### Minimum direct gaps of crystals that contain zirconium

I calculated the minimum direct gaps of 20 crystals that contain zirconium with HSE06, using VASP, and collect the results in the table below. For the geometries, I used structures relaxed beforehand with a different method, PBEsol. The mean atomic mass column requires no calculation, as it is determined by the formula of each crystal.

```
crystal	mean atomic mass (u)	minimum direct gap (eV)
ZrHfS4 (I-4m2)	66.3	1.46
Zr2N2O (I4/mmm)	45.3	3.08
ZrTi2O6 (P-3m1)	31.4	3.22
CaSc2ZrO6 (P2_1/c)	31.7	4.91
Zr3N4 (Fd-3m)	47.1	1.78
Zr3HfO8 (P2)	48.3	6.09
ZrHf2TiS8 (I-42m)	62.7	1.64
ZrNF (half-Heusler)	41.4	5.30
ZrHfTi2O8 (Pm)	41.1	5.06
Zr2HfPb3O9 (Pm)	75.1	3.96
ZrHfO4 (P2_1)	55.6	5.91
Zr2TiSiO8 (I-4m2)	32.2	5.38
ZrSi3O8 (C2)	25.3	6.96
Sr2ZrSnO6 (P4/m)	48.1	5.68
ZrTiPb2O6 (Imm2)	64.9	4.25
BaSrZrTiO6 (Pmm2)	46.0	4.05
ZrO2 (Pbca)	41.1	5.51
ZrSi3O8 (Cmmm)	25.3	4.79
ZrHfO4 (P2_1/m)	55.6	6.05
Zr3Si3N8 (Pm)	33.6	3.02
```

In this table I find no clear relation between the mean atomic mass and the minimum direct gap. At 6.96 eV, the minimum direct gap of ZrSi3O8 (C2) is the largest in the table. The smallest minimum direct gap, 1.46 eV, belongs to ZrHfS4. Calculations of this kind do not show whether all of these crystals can be made, and some of them exist only on paper.